The following table collects the density and mean nearest-neighbour distance for 20 crystals that contain tellurium. Every entry comes from a calculation with MACE-MPA-0 in MACE 0.3.16.

<table>
<tr><th>crystal</th><th>density (g/cm³)</th><th>mean nearest-neighbour distance (Å)</th></tr>
<tr><td>Ca2TeS (R-3m)</td><td>3.577</td><td>2.98</td></tr>
<tr><td>Rb2TeI6 (Fm-3m)</td><td>4.126</td><td>3.25</td></tr>
<tr><td>Ba4Ge2Te3Se4S (Pm)</td><td>4.910</td><td>2.67</td></tr>
<tr><td>Sc2GeTe2Se2 (Imm2)</td><td>5.093</td><td>2.72</td></tr>
<tr><td>ZnCu2SiTe4 (I-4)</td><td>5.500</td><td>2.60</td></tr>
<tr><td>Zn2PbTe2Se (Cm)</td><td>5.805</td><td>2.67</td></tr>
<tr><td>Sr2NiTeO6 (I4/m)</td><td>5.846</td><td>2.10</td></tr>
<tr><td>Zn2Cd2HgTe5 (Cm)</td><td>5.856</td><td>2.76</td></tr>
<tr><td>Cu3SbTe4 (Fmm2)</td><td>5.924</td><td>2.62</td></tr>
<tr><td>GeSnTe2 (C2/m)</td><td>6.223</td><td>3.05</td></tr>
<tr><td>ZnHgTeS (P3m1)</td><td>6.225</td><td>2.50</td></tr>
<tr><td>GaAuTeS (R3m)</td><td>6.276</td><td>2.42</td></tr>
<tr><td>Cd4TeSeS2 (I-4m2)</td><td>6.345</td><td>2.74</td></tr>
<tr><td>GaTe (CsCl type)</td><td>6.682</td><td>3.17</td></tr>
<tr><td>TiTe (WC type)</td><td>6.921</td><td>2.79</td></tr>
<tr><td>Ni2AgTe4 (spinel)</td><td>7.088</td><td>2.63</td></tr>
<tr><td>HgTe (wurtzite)</td><td>7.348</td><td>2.89</td></tr>
<tr><td>CdPbTe2 (R-3m)</td><td>7.486</td><td>3.13</td></tr>
<tr><td>Ni2PtTeO6 (R3)</td><td>7.530</td><td>2.07</td></tr>
<tr><td>PbTe (NiAs type)</td><td>7.768</td><td>3.30</td></tr>
</table>

Comparing mean nearest-neighbour distance with density, we find no clear relation between the two in this table. Look at Sr2NiTeO6 next to Ni2PtTeO6: a mean nearest-neighbour distance of 2.10 Å against 2.07 Å is hardly a difference, but a density of 5.846 g/cm³ against 7.530 g/cm³ clearly is. The largest mean nearest-neighbour distance in the table belongs to PbTe (3.30 Å). The smallest belongs to Ni2PtTeO6 (2.07 Å). As always with such calculations, they do not show whether all of these crystals can be made, and some have only been studied on paper.